The following table holds densities of states near the Fermi level of 9 crystals of space group P4/nmm, as computed with PBE in PySCF 2.15.1. The structures come from an earlier relaxation with PBEsol, a different method from the one used here. Unlike the other columns, the mean atomic mass is read off the formula rather than computed.

\begin{tabular}{lrr}
\hline
crystal & mean atomic mass (u) & DOS within 0.2 eV of the Fermi level (states/eV per atom) \\
\hline
LiZr & 49.08 & 0.85 \\
NbSiAs & 65.30 & 0.19 \\
TaSiAs & 94.65 & 0.25 \\
LaPd2Sb2 & 119.05 & 0.34 \\
YAuSb2 & 132.35 & 0.32 \\
LaAuSb2 & 144.85 & 0.30 \\
GdAuSb2 & 149.44 & 0.31 \\
InBi & 161.90 & 0.27 \\
Bi & 208.98 & 0.56 \\
\hline
\end{tabular}

The density of states near the Fermi level is highest for LiZr (0.85 states/eV per atom) and lowest for NbSiAs (0.19 states/eV per atom). Comparing the mean atomic mass with the density of states near the Fermi level across the table reveals no clear pattern.